Here are 10 films that contain fluorine, each with its mean nearest-neighbour distance and surface energy as calculated by MACE-MPA-0. The calculations were run in MACE 0.3.16.

| crystal | crystal structure | film | mean nearest-neighbour distance (Å) | surface energy (J/m²) |
|---|---|---|---|---|
| SrClF(100) | P4/nmm | 6.2 Å | 2.61 | 0.46 |
| Ag2F(11-20) | CdI2 type | 6.1 Å | 2.45 | 0.65 |
| Cs2TlFeF6(110) | Fm-3m | 9.9 Å | 2.25 | 0.28 |
| Sc3C2F(11-20) | P-3m1 | 5.0 Å | 2.13 | 2.05 |
| TiOF(0001) | R-3m | 5.8 Å | 2.07 | -0.24 |
| ZnF2(110) | rutile | 6.7 Å | 2.00 | 0.35 |
| MgNiF4(100) | Cmmm | 9.9 Å | 1.98 | 0.79 |
| NaMnF4(001) | P2_1/c | 5.6 Å | 1.93 | 0.39 |
| LiCoF4(010) | P2_1/c | 4.8 Å | 1.87 | 0.30 |
| KCaCO3F(11-20) | P-6m2 | 12.9 Å | 1.79 | 0.45 |

The largest mean nearest-neighbour distance belongs to SrClF(100) (2.61 Å), while KCaCO3F(11-20) has the smallest (1.79 Å). In this table, the surface energy and the mean nearest-neighbour distance show no clear relation to each other.